**Calculated formation energy, density and minimum direct gap of crystals that contain hafnium**

Using VASP with LAK, we computed the formation energy, density and minimum direct gap of 9 crystals that contain hafnium, and the table reports the results.

```
crystal            structure  formation energy (eV/atom)  density (g/cm³)  minimum direct gap (eV)
HfSiO4                  Cmmm                     −3.2032              7.3                    2.656
Zr2HfTiO8               C2/m                     −3.7106              6.0                    2.971
BaSrHfTiO6             F-43m                     −3.6086              6.7                    3.012
HfTiSi2O8              I-4m2                     −3.3152              5.5                    3.055
LiLaHfTiO6             F-43m                     −3.4227              6.1                    3.061
HfPbO3      cubic perovskite                     −2.9243             10.1                    3.111
ZrHfPb2O6               I4mm                     −2.8786              8.7                    3.257
SrHfO3      cubic perovskite                     −3.7405              7.4                    4.902
HfO2                  Pca2_1                     −3.9276             10.3                    5.340
```

Of all entries, HfO2 shows the largest minimum direct gap and HfSiO4 the smallest, at 5.340 eV and 2.656 eV respectively. The minimum direct gap and the density broadly rise together: a larger minimum direct gap usually goes with a higher density. HfTiSi2O8 runs against this trend. Its minimum direct gap is larger than that of HfSiO4 (3.055 eV against 2.656 eV), yet its density is lower (5.5 g/cm³ against 7.3 g/cm³). Taking only the 4 crystals that contain titanium, the mean minimum direct gap comes to 3.025 eV. Over all other entries it is 3.853 eV. Whether each of these crystals can actually be made is not shown by such calculations. Some of them are known only on paper.